For 9 crystals that contain boron, the mean nearest-neighbour distance and effective electron mass were computed with PBEsol. The program used was GPAW. The table summarises the results. Only the mean atomic mass is not a calculated quantity here, as it follows from the formula.

| crystal | mean nearest-neighbour distance (Å) | mean atomic mass (u) | electron mass (mₑ) |
|---|---|---|---|
| BSb (zinc blende) | 2.2570 | 66.28 | 0.32 |
| AlAg2BSe4 (I-4) | 2.2487 | 71.18 | 0.13 |
| AlB2As3 (Imm2) | 2.1374 | 45.56 | 0.33 |
| AlBP2 (R3m) | 2.0778 | 24.93 | 0.32 |
| B3AsP2 (P3m1) | 1.9687 | 28.22 | 0.31 |
| Rb3Ta3B2O12 (P-62m) | 1.8534 | 50.64 | 0.53 |
| In2B3N5 (Imm2) | 1.6886 | 33.21 | 0.39 |
| LaCo3B4O12 (R32) | 1.5003 | 27.55 | 1.75 |
| LiAgB2H8 (P3m1) | 1.3493 | 12.04 | 0.67 |

Of the crystals in the table, BSb has the largest mean nearest-neighbour distance, 2.2570 Å, and LiAgB2H8 has the smallest, 1.3493 Å. Broadly speaking, the effective electron mass decreases as the mean nearest-neighbour distance increases in this set, so that a larger mean nearest-neighbour distance generally means a smaller effective electron mass. The tendency does not hold for every pair. Compare AlB2As3 and B3AsP2: AlB2As3 has the larger mean nearest-neighbour distance (2.1374 Å against 1.9687 Å), while its effective electron mass is larger (0.33 mₑ against 0.31 mₑ).